### Films with (010) faces: band gap, surface energy and work function

This table gives the band gap, surface energy and work function of 10 films with (010) faces. The values come from PBEsol calculations run in GPAW 26.7.0.

| crystal | crystal structure | film | band gap (eV) | surface energy (J/m²) | work function (eV) |
|---|---|---|---|---|---|
| HfTiS4(010) | Cmmm | 4.2 Å | 0.000 | 0.75 | 5.923 |
| AlBP2(010) | Cm | 5.0 Å | 0.000 | 1.08 | 5.031 |
| NbTe2(010) | C2/m | 3.6 Å | 0.000 | 0.67 | 4.958 |
| Al3CoNiPt(010) | Amm2 | 8.2 Å | 0.000 | 1.64 | 4.942 |
| PdSi(010) | Pnma | 3.4 Å | 0.000 | 1.54 | 4.684 |
| AgAu(010) | Pmmn | 10.1 Å | 0.000 | 1.14 | 4.680 |
| PdGe(010) | Pnma | 7.1 Å | 0.000 | 1.38 | 4.587 |
| WMo4C5(010) | Amm2 | 14.5 Å | 0.000 | 3.77 | 4.304 |
| CoCuSi2(010) | Pmc2_1 | 17.0 Å | 0.000 | 1.88 | 4.050 |
| ZrHfC2(010) | Pmmn | 7.0 Å | 0.000 | 1.93 | 3.963 |

The work function mostly falls as the surface energy rises. Crystals with a higher surface energy usually show a smaller work function. Al3CoNiPt(010) and AgAu(010) form an exception. The surface energy of Al3CoNiPt(010) is 1.64 J/m², against 1.14 J/m² for AgAu(010). The work function of Al3CoNiPt(010) is 4.942 eV, which is larger than the 4.680 eV of AgAu(010).